Computed mean nearest-neighbour distance and maximum zone-centre phonon frequency without LO shift in crystals that contain phosphorus

Here I collect 11 crystals that contain phosphorus together with their mean nearest-neighbour distance and maximum zone-centre phonon frequency without LO shift. All values come from my own SevenNet-l3i5 calculations in SevenNet.

| crystal | structure | mean nearest-neighbour distance (Å) | max. phonon at Γ, no LO shift (cm⁻¹) |
|---|---|---|---|
| Ga4Sb2AsP | Pm | 2.479 | 321.6 |
| Al3SbAsP | Cm | 2.467 | 376.7 |
| In7SbAs2P4 | Cm | 2.616 | 320.1 |
| Mg3AsP | Pmm2 | 2.619 | 313.5 |
| Ga2In2SbP3 | Cm | 2.490 | 322.9 |
| Al2Sb4As3P3 | P3m1 | 2.539 | 429.5 |
| Ga4AsP3 | P-4m2 | 2.396 | 332.7 |
| AlCo2Ag2P | P3m1 | 2.367 | 422.4 |
| V6AlP | Pm-3 | 2.387 | 351.9 |
| TiAlP2 | P-4m2 | 2.409 | 376.8 |
| Sr2NbPO6 | P4/mmm | 2.085 | 607.1 |

If we sort the table by mean nearest-neighbour distance, Sr2NbPO6 comes at one end with 2.085 Å and Mg3AsP at the other with 2.619 Å. If I compare two crystals from the table, the one with the larger mean nearest-neighbour distance more often than not has the lower maximum zone-centre phonon frequency without LO shift. Compare Al2Sb4As3P3 and Ga4AsP3. The mean nearest-neighbour distance is 2.539 Å for Al2Sb4As3P3 and 2.396 Å for Ga4AsP3, the maximum zone-centre phonon frequency without LO shift 429.5 cm⁻¹ and 332.7 cm⁻¹. Here the crystal with the larger mean nearest-neighbour distance has the higher maximum zone-centre phonon frequency without LO shift, contrary to the trend.